Calculated mean nearest-neighbour distance and density for crystals of two elements

For 11 crystals of two elements I calculated the mean nearest-neighbour distance and density with EAM, using LAMMPS, and collected the results in the table below. The mean atomic mass is listed for reference. It is fixed by the composition, not computed.

```
crystal         mean nearest-neighbour distance (Å)  mean atomic mass (u)  density (g/cm³)
TiAu4 (I4/m)                                  2.904                167.15           15.936
Ta3Mo (P2/m)                                  2.789                159.70           15.322
NiPd3 (C2/c)                                  2.664                 94.49           11.195
CoPd (P3m1)                                   2.583                 82.68           10.428
Cu7Pd (Pmm2)                                  2.550                 68.91            9.230
FeMo (P4/nmm)                                 2.572                 75.90            9.174
NiCu5 (C2/m)                                  2.539                 62.74            8.919
CoCu (P2/m)                                   2.514                 61.24            8.893
FeCo7 (P4/mmm)                                2.509                 58.55            8.670
ZrAl3 (I4/mmm)                                2.919                 43.04            3.868
Mg5Pb (P-62m)                                 3.206                 54.79            3.847
```

If you sort by density, TiAu4 comes out on top with 15.936 g/cm³ and Mg5Pb at the bottom with 3.847 g/cm³. Density and mean atomic mass broadly move in the same direction in this set: a higher density tends to come with a higher mean atomic mass. For Cu7Pd and FeMo, the density is 9.230 g/cm³ and 9.174 g/cm³, and the mean atomic mass is 68.91 u and 75.90 u. Here the crystal with the higher density has the lower mean atomic mass, against the tendency.